This table collects the ionisation energy, band gap and electron affinity of 12 films with (0001) faces. Each value was calculated in CP2K with PBE. The structures were taken from an earlier relaxation with PBEsol.

| crystal | crystal structure | film | ionisation energy (eV) | band gap (eV) | electron affinity (eV) |
|---|---|---|---|---|---|
| RbMo3Te3(0001) | P6_3/m | 4.6 Å | 4.47 | 0.186 | 4.28 |
| GeO2(0001) | P3_221 | 11.4 Å | 8.33 | 3.588 | 4.74 |
| Ga2O3(0001) | – | 9 Å, Ga at the surface | 6.98 | 2.878 | 4.11 |
| MgTiO3(0001) | R-3 | 4.6 Å | 4.95 | 3.492 | 1.45 |
| Sc2O3(0001) | P-3m1 | 16.7 Å | 6.98 | 3.703 | 3.27 |
| LiNbO3(0001) | R-3 | 18.9 Å | 6.92 | 3.987 | 2.93 |
| LaCl3(0001) | P6_3/m | 8.6 Å | 7.06 | 4.572 | 2.48 |
| SnO2(0001) | P3_221 | 10.4 Å | 7.25 | 1.877 | 5.38 |
| Ge(0001) | P6_3/mmc | 6.6 Å, H-capped | 4.58 | 0.708 | 3.87 |
| Sr3GaN3(0001) | P6_3/m | 8.1 Å | 3.39 | 0.747 | 2.65 |
| In2O3(0001) | R-3c | 12.1 Å | 6.38 | 1.306 | 5.08 |
| Li3Bi(0001) | P6_3/mmc | 4.2 Å | 2.95 | 0.955 | 2.00 |

A crystal with a larger band gap usually also has a higher ionisation energy, with some exceptions. The trend does not hold for LiNbO3(0001) and SnO2(0001). Although the band gap of LiNbO3(0001) is larger, at 3.987 eV compared with 1.877 eV, its ionisation energy is lower: 6.92 eV against 7.25 eV. The trend also fails for LaCl3(0001) relative to GeO2(0001). Although the band gap of LaCl3(0001), at 4.572 eV, is larger than the 3.588 eV of GeO2(0001), the ionisation energy of LaCl3(0001) is lower, with 7.06 eV compared with 8.33 eV. Averaged over the 7 crystals that contain oxygen, the ionisation energy is 6.83 eV. For the remaining crystals the mean is 4.49 eV. Among these crystals, GeO2(0001) has the highest ionisation energy, at 8.33 eV, and Li3Bi(0001) the lowest, at 2.95 eV.